The table below lists volume per atom and density for 10 crystals that contain magnesium, calculated with WC in SIESTA. The mean atomic mass is not a calculated result. It follows directly from the formula.

| crystal | structure | volume per atom (Å³) | density (g/cm³) | mean atomic mass (u) |
|---|---|---|---|---|
| MgNi2Te3 | P6_322 | 20.6 | 7.06 | 87.4 |
| MgHg3Te4 | P-43m | 34.6 | 6.81 | 142.1 |
| Mg2CdAg | Heusler | 19.0 | 5.87 | 67.2 |
| MgHgTe2 | P-4m2 | 34.3 | 5.80 | 120.0 |
| MgCdTe2 | R3m | 34.2 | 4.76 | 98.0 |
| MgCdSe2 | P3m1 | 27.6 | 4.43 | 73.7 |
| Mg3ZnO4 | Pmmm | 9.6 | 4.39 | 25.3 |
| Mg3CdSe4 | P-43m | 27.3 | 3.82 | 62.7 |
| MgZnCdS3 | P3m1 | 22.5 | 3.67 | 49.7 |
| YMg2 | P6_3/mmc | 25.9 | 2.93 | 45.8 |

Crystals with a higher mean atomic mass tend to have a higher density as well, though not in every case. Compare MgHgTe2 and MgNi2Te3: mean atomic mass 120.0 u and 87.4 u, density 5.80 g/cm³ and 7.06 g/cm³. Here the crystal with the higher mean atomic mass has the lower density, against the trend.

Density is mean atomic mass divided by volume per atom. The atoms of MgHgTe2 are heavier than those of MgNi2Te3, but they also occupy 34.3 Å³ each compared with 20.6 Å³. The larger volume per atom is therefore what makes MgHgTe2 the less dense crystal. Averaged over the 4 crystals that contain tellurium, the density is 6.11 g/cm³. For the rest it is 4.18 g/cm³.